Crystals that contain oxygen compared by volume per atom and density

The values in the following table, the volume per atom and density of 6 crystals that contain oxygen, were obtained from PBEsol+D3(BJ) calculations in VASP 6.6.1. The mean atomic mass listed here follows from the formula and is not an outcome of the calculations.

| crystal | structure | volume per atom (Å³) | mean atomic mass (u) | density (g/cm³) |
|---|---|---|---|---|
| CO2 | I-42d | 7.5 | 15 | 3.2 |
| Al2O3 | Amm2 | 10.1 | 20 | 3.4 |
| Al2O3 | P-6m2 | 10.1 | 20 | 3.4 |
| CeO2 | fluorite | 12.9 | 57 | 7.4 |
| CdO | rock salt | 12.7 | 64 | 8.4 |
| HfO2 | P2_1/c | 11.1 | 70 | 10.5 |

The density ranges from 3.2 g/cm³ for CO2 up to 10.5 g/cm³ for HfO2.